The table below lists the Debye temperature, Poisson's ratio and lattice parameter b of 7 crystals of space group I2_12_12_1. All values were calculated with SevenNet-l3i5 in SevenNet.

| crystal | elastic Debye temperature (K) | Poisson's ratio | b (Å) |
|---|---|---|---|
| PNO | 617.46 | 0.1040 | 4.85 |
| V2CoNiSiGe | 347.75 | 0.4144 | 5.49 |
| AsNO | 345.86 | 0.2389 | 5.22 |
| LiInSeS | 227.36 | 0.2927 | 5.94 |
| SbNO | 201.36 | 0.2844 | 5.93 |
| SiTeS | 197.39 | 0.2193 | 6.46 |
| CdSiSbAs | 191.75 | 0.3500 | 6.24 |

Of the crystals in the table, SiTeS has the largest lattice parameter b, at 6.46 Å, and PNO has the smallest, at 4.85 Å. In most cases, a higher Debye temperature goes together with a smaller lattice parameter b. Comparing V2CoNiSiGe with AsNO shows an exception. The Debye temperature of V2CoNiSiGe is higher (347.75 K against 345.86 K), while its lattice parameter b is larger (5.49 Å against 5.22 Å). The 3 crystals that contain oxygen have a mean lattice parameter b of 5.33 Å. For the others, the mean is 6.03 Å. The series PNO 4.85 Å, AsNO 5.22 Å, SbNO 5.93 Å differs only in one element, taken further down the same group each time. Along it, the lattice parameter b increases steadily. Whether all of these crystals can be made is not something these calculations can tell. Some of them are known only on paper.